The table below lists the maximum shift of a host atom and maximum gap near the Fermi level of 11 point defects in crystals that contain zinc, all calculated with PBE in VASP 6.6.1.

| crystal | crystal structure | defect | max. shift of a host atom (Å) | max. gap near the Fermi level (eV) |
|---|---|---|---|---|
| ZnCd2Te3 | P3m1 | Te vacancy (site 4 of 6), cell of 35 atoms | 1.00 | 0.7 |
| Mg5Zn2O7 | C2/m | Mg vacancy (site 3 of 3), cell of 41 atoms | 0.19 | 3.0 |
| ZnO | wurtzite | Li interstitial, cell of 37 atoms | 0.15 | 0.7 |
| Mg3Zn4O7 | R3m | Mg vacancy (site 1 of 3), cell of 41 atoms | 0.31 | 1.2 |
| Zn3Cd2SeS4 | R3m | Zn-on-Cd antisite (site 2 of 2), cell of 30 atoms | 0.21 | 1.2 |
| Zn3Se2S | P3m1 | Se-on-S antisite, cell of 24 atoms | 0.10 | 1.3 |
| ZnTe | Imm2 | Zn vacancy, −3% biaxial strain in the (110) plane, cell of 31 atoms | 0.26 | 1.1 |
| CdZnS2 | P3m1 | S vacancy (next to 3 Cd and 1 Zn), cell of 35 atoms | 0.58 | 1.7 |
| BaZnPF | P4/nmm | F vacancy, cell of 31 atoms | 0.20 | 0.3 |
| ZnSiN2 | P3m1 | N-on-Si antisite, cell of 36 atoms | 0.36 | 1.5 |
| ZnSe | zinc blende | O interstitial, cell of 33 atoms | 0.74 | 1.1 |

The values did not reveal any clear link between the maximum gap near the Fermi level and the maximum shift of a host atom.